Table of Young's modulus, volume per atom, bulk modulus and Poisson's ratio for crystals that contain strontium

Here we give the Young's modulus, volume per atom, bulk modulus and Poisson's ratio of 9 crystals that contain strontium. The values come from HSE06 calculations in the unnamed plane-wave code.

| crystal | structure | Young's modulus (GPa) | volume per atom (Å³) | bulk modulus (GPa) | Poisson's ratio |
|---|---|---|---|---|---|
| SrNiF6 | R-3m | 56.85 | 12.390 | 56 | 0.3304 |
| BaSrCa2Sb2O | Imm2 | 61.05 | 29.907 | 38 | 0.2287 |
| BaSrAgSbO6 | I-4 | 93.70 | 13.939 | 118 | 0.3675 |
| BaSrO2 | P-6m2 | 96.75 | 18.601 | 81 | 0.3003 |
| SrZnCuGe2 | I-4m2 | 119.83 | 19.506 | 68 | 0.2063 |
| Sr4MnCuO6 | C2/m | 121.86 | 15.034 | 90 | 0.2737 |
| BaSr3CaO5 | Cm | 135.68 | 17.286 | 90 | 0.2489 |
| SrPbO3 | cubic perovskite | 181.38 | 14.959 | 134 | 0.2748 |
| BaSrZrPdO6 | F-43m | 255.15 | 13.206 | 174 | 0.2555 |

The Poisson's ratio is highest for BaSrAgSbO6 (0.3675) and lowest for SrZnCuGe2 (0.2063). Crystals with a larger volume per atom mostly have a lower Poisson's ratio. There are exceptions. BaSrZrPdO6 and BaSrO2 are a counterexample. With 18.601 Å³ against 13.206 Å³, BaSrO2 has the larger volume per atom. But its Poisson's ratio is higher: 0.3003, against 0.2555 for BaSrZrPdO6.